### Computed surface energy, band gap and electron affinity in films that contain sulfur

Here I collect 10 films that contain sulfur together with their surface energy, band gap and electron affinity. All values come from my own r2SCAN calculations in VASP 6.6.1.

| crystal | crystal structure | film | surface energy (J/m²) | band gap (eV) | electron affinity (eV) |
|---|---|---|---|---|---|
| K2S(111) | antifluorite | 12.7 Å | 0.2 | 2.553 | 0.78 |
| Lu4S5O(100) | C2 | 4.9 Å | 0.7 | 2.588 | 3.00 |
| ZnPbS2(11-20) | R3m | 3.9 Å | 0.3 | 2.269 | 3.15 |
| ZnS(110) | zinc blende | 5.7 Å | 0.6 | 2.865 | 3.37 |
| Cd5Se4S(100) | Immm | 3.9 Å | 0.4 | 1.860 | 3.92 |
| Zn2Cd3Se2S3(11-20) | R3m | 8.1 Å | 0.4 | 2.149 | 3.97 |
| BiSI(010) | Pnma | 6.2 Å | 0.4 | 1.773 | 4.03 |
| ZrSO(100) | P4/nmm | 10.7 Å | 1.0 | 1.882 | 4.29 |
| InAgS2(010) | Pna2_1 | 12.3 Å | 0.4 | 1.451 | 4.59 |
| SnSeS(110) | Imma | 8.0 Å | 0.3 | 0.999 | 5.05 |

If I compare two crystals from the table, the one with the larger electron affinity more often than not has the smaller band gap. Compare ZnS(110) and K2S(111). The electron affinity is 3.37 eV for ZnS(110) and 0.78 eV for K2S(111), the band gap 2.865 eV and 2.553 eV. Here the crystal with the larger electron affinity has the larger band gap, contrary to the trend.

At one end of the range in band gap stands ZnS(110) with 2.865 eV, at the other SnSeS(110) with 0.999 eV. If I average the band gap over the 3 crystals that contain zinc, I get 2.428 eV. For the rest the mean is 1.872 eV.